### Results for point defects in crystals that contain tin: defect formation energy, maximum shift of a host atom and density of states near the Fermi level

The following table gives 12 point defects in crystals that contain tin together with their defect formation energy, maximum shift of a host atom and density of states near the Fermi level, as obtained from PBEsol calculations run in VASP.

| crystal | crystal structure | defect | defect formation energy (eV) | max. shift of a host atom (Å) | DOS within 0.4 eV of the Fermi level (states/eV per atom) |
|---|---|---|---|---|---|
| Ge2Sn5C3 | P3m1 | Sn vacancy (site 5 of 5), cell of 29 atoms | -0.48 | 2.301 | 0.20 |
| Sn | P6_3/mmc | Sn interstitial, cell of 33 atoms | 1.00 | 2.142 | 0.21 |
| Si3GeSnC3 | P3m1 | Cu interstitial, cell of 33 atoms | 1.12 | 0.945 | 0.15 |
| MgSnSb2 | R3m | Mg vacancy, cell of 27 atoms | 1.61 | 0.669 | 0.35 |
| MgCuSn | half-Heusler | B interstitial, cell of 25 atoms | 2.84 | 0.438 | 0.31 |
| Si7Sn | P3m1 | Si vacancy (site 7 of 7), cell of 31 atoms | 3.07 | 0.402 | 0.19 |
| MgCu4Sn | F-43m | N interstitial, cell of 25 atoms | 2.05 | 0.402 | 0.24 |
| CdSnB4 | Pmmm | N interstitial, cell of 25 atoms | 5.13 | 0.268 | 0.22 |
| CdSnTe2 | R-3m | Sn vacancy, cell of 27 atoms | 0.72 | 0.114 | 0.29 |
| VFe2Sn | Heusler | V vacancy, cell of 31 atoms | 1.38 | 0.109 | 0.84 |
| Zr3Sn | Pm-3n | Sn-on-Zr antisite, cell of 32 atoms | -0.87 | 0.108 | 1.15 |
| PtSn | NiAs type | Pt vacancy, cell of 31 atoms | 0.21 | 0.075 | 0.38 |

At one end of the range is the Sn vacancy in Ge2Sn5C3, whose maximum shift of a host atom is largest in the table at 2.301 Å, and at the other end is the Pt vacancy in PtSn, whose maximum shift of a host atom is smallest, at 0.075 Å. If you sort the table by maximum shift of a host atom, you will find that a larger maximum shift of a host atom generally means a lower density of states near the Fermi level. The Mg vacancy in MgSnSb2 and the N interstitial in CdSnB4 are an example that does not fit. Although the maximum shift of a host atom of the Mg vacancy in MgSnSb2 is larger (0.669 Å, versus 0.268 Å for the N interstitial in CdSnB4), its density of states near the Fermi level is higher (0.35 states/eV per atom, versus 0.22 states/eV per atom).